Calculations with PBEsol in Quantum ESPRESSO give the formation energy, density and volume per atom shown here. The set holds 11 crystals that contain gallium. The mean atomic mass is not a calculated result. It follows from the formula. Whether each crystal can be made is a separate question. Calculations like these leave it open. Some of the crystals exist only on paper.

| crystal | formation energy (eV/atom) | mean atomic mass (u) | density (g/cm³) | volume per atom (Å³) |
|---|---|---|---|---|
| Ga4SbP3 (P-43m) | -0.28 | 61.7 | 4.7 | 22.01 |
| Ga3In2As5 (R3m) | -0.24 | 81.3 | 5.4 | 24.90 |
| GaIn3P4 (R3m) | -0.23 | 67.3 | 4.6 | 24.09 |
| ScGaIn2N4 (I-4m2) | -0.43 | 50.0 | 7.2 | 11.49 |
| ScGaN2 (Imma) | -1.08 | 35.7 | 5.7 | 10.35 |
| YGaN2 (P4/mmm) | -0.78 | 46.7 | 6.2 | 12.43 |
| AlGaAu2S4 (I-4) | -0.49 | 77.4 | 6.2 | 20.56 |
| CsGaRu2O6 (P4/mmm) | -1.18 | 50.1 | 6.4 | 12.90 |
| Al3Ga2P4N (Imm2) | -0.50 | 35.8 | 3.3 | 18.00 |
| ZnGa4 (P4/nbm) | 0.04 | 68.9 | 6.5 | 17.62 |
| Al2Ga3InSb6 (P3m1) | -0.10 | 92.4 | 5.2 | 29.69 |

Mean atomic mass and formation energy tend to move together. Where the mean atomic mass is higher, the formation energy is mostly higher. CsGaRu2O6 goes against this. Its mean atomic mass is higher than that of Al3Ga2P4N, 50.1 u against 35.8 u. Yet its formation energy is lower: -1.18 eV/atom against -0.50 eV/atom. At the top of the range is ZnGa4, with the highest formation energy: 0.04 eV/atom. At the bottom is CsGaRu2O6, with -1.18 eV/atom.